**Point defects in crystals that contain oxygen: change in volume per atom, maximum gap near the Fermi level and distance to the site's neighbours**

Each of the 14 point defects in crystals that contain oxygen in this table has its change in volume per atom, maximum gap near the Fermi level and distance to the site's neighbours given, calculated with PBEsol in VASP 6.6.1.

```
crystal,crystal structure,defect,change in volume (%),max. gap near the Fermi level (eV),mean distance to neighbours (Å)
Si3GeO8,C2,"B-doped, cell of 24 atoms",-6.101,4.52,1.46
AlGaO3,R-3,12.5% Si,0.341,3.90,1.85
ZnN2O6,Pa-3,"Al-doped, cell of 36 atoms",-3.981,3.07,1.90
LiNbO3,R3c,"Ta-doped, cell of 40 atoms",0.013,3.48,1.99
ZnIn2O4,spinel,25% Ge,-2.204,0.88,2.01
NiO,R-3m,"Re-doped, cell of 28 atoms",3.034,0.41,2.05
Al2O3,R-3c,"Pt-doped, cell of 40 atoms",2.593,2.43,2.08
NiCO3,R-3c,"Cu-doped, cell of 40 atoms",0.489,0.87,2.09
ZrHfO4,P2_1,6.25% N,0.420,2.43,2.12
LiAlO2,R-3m,"Pb-doped, −0.75% biaxial strain in the (0001) plane, cell of 28 atoms",3.001,3.06,2.20
MgFe2SnO6,R3,"Na-doped, cell of 40 atoms",0.383,0.35,2.26
NbNO,P2_1/c,25% P,12.356,0.26,2.27
MgIn4CdO8,F-43m,12.5% F,3.909,0.97,2.38
InGaZnO4,R3m,"Sr-doped, cell of 28 atoms",2.782,1.38,2.42
```

Crystals with a larger change in volume per atom mostly have a larger distance to the site's neighbours too. Na-doped MgFe2SnO6 and Re-doped NiO are one counterexample. The change in volume per atom of Re-doped NiO (3.034 %) is larger than that of Na-doped MgFe2SnO6 (0.383 %), but the distance to the site's neighbours of Re-doped NiO (2.05 Å) is smaller than that of Na-doped MgFe2SnO6 (2.26 Å). The change in volume per atom ranges from −6.101 % for B-doped Si3GeO8 up to 12.356 % for NbNO with 25% P.